This section reports calculated values of the band gap and effective electron mass for 9 crystals that contain tin. All calculations were carried out in SIESTA at the AM05 level.

```
crystal       structure  band gap (eV)  electron mass (mₑ)
KTlSnF6            P3m1            4.3                1.27
TiSnPb2O6         Fm-3m            2.5                0.30
HfSnPb2O6          I4mm            2.4                0.31
SiGe2SnO8          P3m1            2.2                0.39
SnSiO4             Pnc2            2.1                0.26
Mg2Zn2SiSnO8       Imm2            1.8                0.27
SnO2             P6_222            1.7                0.40
Mg3ZnSn2O8         R-3m            1.2                0.23
GeSnO4          P-42_1m            0.3                0.15
```

The data suggest that band gap and effective electron mass are linked, in the sense that a larger effective electron mass is mostly found together with a larger band gap. Against this tendency, TiSnPb2O6 has a larger band gap than SnO2 (2.5 eV and 1.7 eV) but a smaller effective electron mass (0.30 mₑ and 0.40 mₑ). The band gap ranges from 0.3 eV for GeSnO4 to 4.3 eV for KTlSnF6. As is usual for AM05, the calculated band gaps are expected to be smaller than measured ones. The results say nothing about whether every crystal listed can be produced. Some of them are known only from calculations.